Films with (110) faces: band gap and electron affinity

I calculated the band gap and electron affinity of 8 films with (110) faces with LDA in VASP, and the results are in the table below. Before these calculations, the structures had been relaxed with r2SCAN.

```
crystal,crystal structure,film,band gap (eV),electron affinity (eV)
HfSnO4(110),I4_1md,4.8 Å,2.3,5.8
NbBiO4(110),Cmc2_1,7.6 Å,2.3,4.7
YAsO4(110),I4_1/amd,10.0 Å,3.5,4.4
SiO2(110),rutile,5.9 Å,4.2,4.2
ZnS(110),zinc blende,15.4 Å,2.1,4.1
LiGaSe2(110),I-42d,10.4 Å,2.2,4.0
SiGe(110),zinc blende,"7.8 Å, H-capped",1.1,3.5
Ca2AuN(110),Cmcm,3.4 Å,0.6,2.3
```

HfSnO4(110) has the largest electron affinity in the table, 5.8 eV, and Ca2AuN(110) the smallest, 2.3 eV. Crystals with a larger band gap mostly have a larger electron affinity as well.

This does not hold for SiO2(110) and HfSnO4(110). Although SiO2(110) has a larger band gap, 4.2 eV against 2.3 eV, its electron affinity of 4.2 eV is smaller than the 5.8 eV of HfSnO4(110). For the 4 crystals that contain oxygen, the average electron affinity is 4.8 eV. For all the others it is 3.5 eV.